### Crystals of space group I4mm that contain oxygen: density and lattice parameter a

For 8 crystals of space group I4mm that contain oxygen I have put together the density and lattice parameter a below. None of these numbers are measured. They come from PET-OMAD-S+D3(BJ) calculations run in UPET. Unlike the other columns, the mean atomic mass is simply worked out from the formula and is not a computed result.

| crystal | density (g/cm³) | mean atomic mass (u) | a (Å) |
|---|---|---|---|
| HfTiPb2O6 | 9.539 | 74 | 5.621 |
| HfWO5 | 5.520 | 63 | 5.274 |
| WSiO5 | 4.730 | 42 | 4.920 |
| TaNbO5 | 4.494 | 51 | 5.237 |
| BaSrTi2O6 | 5.792 | 42 | 5.523 |
| TiWO5 | 4.296 | 45 | 5.120 |
| TaSbO5 | 4.964 | 55 | 5.303 |
| WSnO5 | 4.938 | 55 | 5.304 |

As a rough guide, the crystals whose lattice parameter a is larger are mostly also the ones whose density is higher. The tendency does not hold for WSnO5 and HfWO5. Although WSnO5 has a larger lattice parameter a (5.304 Å against 5.274 Å), its density (4.938 g/cm³) is lower than that of HfWO5 (5.520 g/cm³). Among the 4 crystals that contain tungsten, the lattice parameter a averages 5.155 Å, while the other crystals average 5.421 Å.